## Crystals of space group P-3m1 that contain silicon: maximum zone-centre phonon frequency without LO shift and elastic constant C13

This table brings together 9 crystals of space group P-3m1 that contain silicon and their maximum zone-centre phonon frequency without LO shift and elastic constant C13. The numbers come from PET-OMat-S calculations run in UPET.

| crystal | max. phonon at Γ, no LO shift (cm⁻¹) | C13 (GPa) |
|---|---|---|
| LiCuSi2B2 | 772.6 | 15.8 |
| LiAgSi2B2 | 774.8 | 16.2 |
| SrZn2Si2 | 269.9 | 40.4 |
| YZn2Si2 | 304.5 | 54.4 |
| Cr2Si | 366.1 | 69.3 |
| CoPd2Si6 | 366.6 | 109.7 |
| CoPt2Si6 | 384.3 | 126.4 |
| NiPt2Si6 | 342.8 | 141.6 |
| Ni3IrSi2 | 382.6 | 144.5 |

Knowing the maximum zone-centre phonon frequency without LO shift of a crystal here tells you little about its elastic constant C13. The maximum zone-centre phonon frequency without LO shift ranges from 269.9 cm⁻¹ for SrZn2Si2 up to 774.8 cm⁻¹ for LiAgSi2B2.